Below are 15 point defects in crystals that contain tin with their change in volume per atom and distance to the site's neighbours, calculated with PET-OMat-S using UPET.

| crystal | crystal structure | defect | change in volume (%) | mean distance to neighbours (Å) |
|---|---|---|---|---|
| SnO2 | P4_2/mnm | Si-doped, cell of 24 atoms | -4.75 | 1.87 |
| Si3Ge2SnN8 | C2 | In-doped, cell of 28 atoms | 4.76 | 2.10 |
| SiSn2C | P3m1 | 25% N | 0.81 | 2.35 |
| ZnSnP2 | I-42d | Ge-doped, cell of 40 atoms | -1.22 | 2.38 |
| Ge9Sn | R3m | Al-doped, cell of 40 atoms | -1.33 | 2.47 |
| Si3Ge12Sn | Pm | P-doped, cell of 32 atoms | -0.63 | 2.49 |
| GeSn | zinc blende | Ga-doped, cell of 32 atoms | -1.54 | 2.51 |
| Si4Ge5Sn3 | P3m1 | 16.7% Al | -1.77 | 2.53 |
| BeCdSn2P4 | I-4 | Sb-doped, cell of 32 atoms | 0.22 | 2.54 |
| SiGe5Sn2 | P3m1 | 20% Ga | 0.01 | 2.58 |
| CdSnB4 | Pmmm | 12.5% As | -1.00 | 2.72 |
| Si5Ge5Sn2 | Pm | Sb-doped, cell of 24 atoms | 2.89 | 2.74 |
| MnCu2SnS4 | I-42m | 25% Br | 10.09 | 2.77 |
| Au5Sn | R32 | 25% Pt | -2.08 | 2.93 |
| Sn | P6_3/mmc | 12.5% Sb | 2.86 | 2.93 |

Sb-doped Si5Ge5Sn2 and MnCu2SnS4 with 25% Br are almost level in distance to the site's neighbours, at 2.74 Å and 2.77 Å. In change in volume per atom they are well apart, at 2.89 % and 10.09 %. In this set, the distance to the site's neighbours and the change in volume per atom seem to vary independently of each other.